MACE calculations with MACE-MPA-0 supplied the surface energy and mean nearest-neighbour distance of the 18 films with (110) faces that contain oxygen tabulated below.

```
crystal        crystal structure    film  surface energy (J/m²)  mean nearest-neighbour distance (Å)
BaO(110)               rock salt   5.9 Å                    0.9                               2.6889
Ba2YNbO6(110)              Fm-3m   6.0 Å                    1.2                               2.1369
Ge2N2O(110)               Cmc2_1   9.8 Å                    1.2                               1.7932
IrO2(110)                   Pa-3   6.9 Å                    1.8                               1.9586
In2Ge2O7(110)               C2/m   5.2 Å                    0.8                               1.8472
CuPtO2(110)                 Pmna   8.2 Å                    1.1                               1.9331
Mg2P2O7(110)                C2/m  15.0 Å                    0.5                               1.6310
ThSiO4(110)             I4_1/amd   7.6 Å                    1.1                               1.7734
SiGeO4(110)               I4_1md   8.6 Å                    0.9                               1.7801
Zn2SO(110)                P4/mmm   9.5 Å                   −0.2                               2.1675
Ta2O5(110)                  Cmmm  11.1 Å                    0.6                               1.9159
LiInO(110)                P4/mmm   8.6 Å                    0.6                               2.0882
BaSrO2(110)               P4/mmm  10.7 Å                    0.3                               2.5657
LaO(110)               rock salt   9.0 Å                    1.2                               2.4117
ZnO(110)               rock salt   4.6 Å                    1.6                               2.1379
ZrO2(110)                 P2_1/c   7.3 Å                    1.0                               2.0536
Na2HgO2(110)              I4/mmm   9.8 Å                    0.2                               2.1523
Ti3Pb2O8(110)               C2/m   5.3 Å                    0.5                               1.9404
```

Of the crystals listed, BaO(110) has the largest mean nearest-neighbour distance, 2.6889 Å, and Mg2P2O7(110) the smallest, 1.6310 Å. No clear relation between surface energy and mean nearest-neighbour distance appears in this table.